Calculations with the unnamed code at the PBEsol level supply the mean nearest-neighbour distance, Drude plasma energy and formation energy of the 8 crystals that contain ruthenium assembled in the table. The mean atomic mass given in the table is not a calculated result but follows directly from the chemical formula.

```
crystal    structure  mean nearest-neighbour distance (Å)  mean atomic mass (u)  Drude plasma energy (eV)  formation energy (eV/atom)
RuMo2         I4/mmm                               2.6548                 97.66                       7.4                      0.2314
Cu2Ru      CdI2 type                               2.5403                 76.05                       6.9                      0.2076
Ru2SiGe3        P3m1                               2.4348                 74.69                       3.9                      0.1103
RuMoN          I-4m2                               2.0419                 70.34                       4.2                     -0.0375
Al2CuRu3      P4/mmm                               2.5586                 70.12                       6.1                     -0.2380
Ru3MoSi2      P4/mmm                               2.5135                 75.89                       5.6                     -0.5131
TaRu3Si2      P4/mmm                               2.5328                 90.05                       5.7                     -0.6063
Al3NiPtRu       P4mm                               2.5406                 72.63                       5.2                     -0.7975
```

On the whole, the Drude plasma energy and the mean nearest-neighbour distance rise together: where the Drude plasma energy is higher, the mean nearest-neighbour distance is usually larger too. A counterexample is provided by TaRu3Si2, whose Drude plasma energy is higher than that of Al3NiPtRu (5.7 eV against 5.2 eV) while its mean nearest-neighbour distance is smaller (2.5328 Å against 2.5406 Å). Ru2SiGe3 has the lowest Drude plasma energy in the table, 3.9 eV, whereas that of RuMo2, 7.4 eV, is the highest.